Calculations with PET-OMAD-S in UPET 0.3.1 give the bulk modulus and Young's modulus of the 11 crystals that contain tantalum shown in the table.

```
crystal            bulk modulus (GPa)  Young's modulus (GPa)
Ta5WN6 (Cm)                       308                  441.4
Ta2NbN3 (P-6)                     284                  420.2
TaC (rock salt)                   307                  400.9
Ta2Nb2C3N (Cmm2)                  275                  354.6
TaNbSi4 (F222)                    169                  292.8
Li2TaNbO6 (P4/m)                  150                  240.8
TaNbW2 (F-43m)                    226                  183.6
ZrHfTa2W2 (Pmma)                  174                  130.2
Ti2Ta3Si2C3 (R3m)                 193                  129.8
TaNb2WGe4 (R3m)                   145                  102.7
Ta3Nb (P4/mmm)                    168                   64.5
```

The bulk modulus is highest for Ta5WN6 and lowest for TaNb2WGe4, at 308 GPa and 145 GPa respectively. Crystals with a higher Young's modulus tend to have a higher bulk modulus as well. The trend does not hold for every pair. Li2TaNbO6 has the higher Young's modulus (240.8 GPa against 129.8 GPa), yet its bulk modulus is lower than that of Ti2Ta3Si2C3 (150 GPa against 193 GPa). Averaged over the 3 crystals that contain nitrogen, the bulk modulus is 289 GPa, compared with 192 GPa for the remaining crystals.